Calculated Poisson's ratio and elastic constant C11 of crystals of space group F-43m

The Poisson's ratio and elastic constant C11 of 9 crystals of space group F-43m were calculated with PBEsol. The program was VASP. The results are in the table.

<table>
<tr><th>crystal</th><th>Poisson's ratio</th><th>C11 (GPa)</th></tr>
<tr><td>TiSi4GeN8</td><td>0.24</td><td>426</td></tr>
<tr><td>BeFeCoSi</td><td>0.25</td><td>417</td></tr>
<tr><td>BaTaSbO6</td><td>0.25</td><td>417</td></tr>
<tr><td>TiAlFeCo</td><td>0.23</td><td>388</td></tr>
<tr><td>ZrNi4Cu</td><td>0.30</td><td>303</td></tr>
<tr><td>ZnIn4CdO8</td><td>0.34</td><td>194</td></tr>
<tr><td>SiGeO4</td><td>0.36</td><td>160</td></tr>
<tr><td>CuAgPdGe</td><td>0.43</td><td>144</td></tr>
<tr><td>LiAgPtSn</td><td>0.42</td><td>117</td></tr>
</table>

Crystals with a higher elastic constant C11 mostly have a lower Poisson's ratio. Not every pair follows the trend. Take BeFeCoSi and TiAlFeCo, with an elastic constant C11 of 417 GPa and 388 GPa. The Poisson's ratio values are 0.25 and 0.23. So the Poisson's ratio of BeFeCoSi is higher, against the trend. The Poisson's ratio ranges from 0.23 for TiAlFeCo to 0.43 for CuAgPdGe.